Calculated values of the ionisation energy, electron affinity and band gap are presented for 8 films with (11-20) faces. The calculations were carried out with Quantum ESPRESSO 7.5 at the WC level. All structures had been optimised with PBEsol before the present calculations.

```
crystal,crystal structure,film,ionisation energy (eV),electron affinity (eV),band gap (eV)
MgCdS2(11-20),–,"8 Å, S at the surface",6.279,3.9,2.4
CdZnS2(11-20),P3m1,7.9 Å,6.117,4.0,2.2
MgZn3CdSe5(11-20),R3m,8.2 Å,5.833,3.9,1.9
Zn4TeSe2S(11-20),P3m1,10.0 Å,5.343,3.7,1.6
In2PN(11-20),P3m1,9.5 Å,5.043,4.7,0.3
Si5Ge(11-20),P3m1,"7.8 Å, H-capped",4.677,3.6,1.1
ScAlN2(11-20),P3m1,10.0 Å,4.288,2.0,2.2
YCuSO(11-20),R3m,11.4 Å,3.983,2.5,1.5
```

The highest ionisation energy in the table belongs to MgCdS2(11-20) (6.279 eV), and the lowest to YCuSO(11-20) (3.983 eV). In broad terms, the electron affinity tends to be larger where the ionisation energy is higher. Comparing MgCdS2(11-20) with In2PN(11-20) illustrates a departure from the trend. With an ionisation energy of 6.279 eV against 5.043 eV, MgCdS2(11-20) might be expected to follow the pattern, yet its electron affinity of 3.9 eV is smaller than the 4.7 eV found for In2PN(11-20). Averaged over the 3 crystals that contain cadmium, the ionisation energy is 6.076 eV. For the other crystals the mean is 4.667 eV.